Calculated mean nearest-neighbour distance and maximum zone-centre phonon frequency without LO shift of crystals that contain nitrogen

The mean nearest-neighbour distance and maximum zone-centre phonon frequency without LO shift given here for 12 crystals that contain nitrogen are results of r2SCAN calculations run in the unnamed plane-wave code.

```
crystal            mean nearest-neighbour distance (Å)  max. phonon at Γ, no LO shift (cm⁻¹)
HfIn3N4 (Pm-3m)                                 2.3371                                   479
Th2TeN2 (I4/mmm)                                2.6001                                   537
GaN (zinc blende)                               1.9476                                   546
HfWN (P3m1)                                     2.1665                                   564
VMo3N4 (P-6m2)                                  2.1341                                   589
YSc3AlN5 (R3m)                                  2.2314                                   688
Al2InN3 (P3m1)                                  1.9186                                   801
ScAl5N6 (P3m1)                                  1.9074                                   859
MgSiN2 (Pna2_1)                                 1.8219                                   968
B2PN (Pmn2_1)                                   1.6808                                   990
GePN3 (Amm2)                                    1.6818                                  1117
GaInB2N4 (P3m1)                                 1.6778                                  1243
```

- Crystals with a higher maximum zone-centre phonon frequency without LO shift tend to have a smaller mean nearest-neighbour distance.
- YSc3AlN5 and GaN are one exception to this tendency: YSc3AlN5 has the higher maximum zone-centre phonon frequency without LO shift (688 cm⁻¹ against 546 cm⁻¹), yet its mean nearest-neighbour distance is larger (2.2314 Å against 1.9476 Å).
- Among these crystals, the mean nearest-neighbour distance is largest for Th2TeN2 (2.6001 Å) and smallest for GaInB2N4 (1.6778 Å).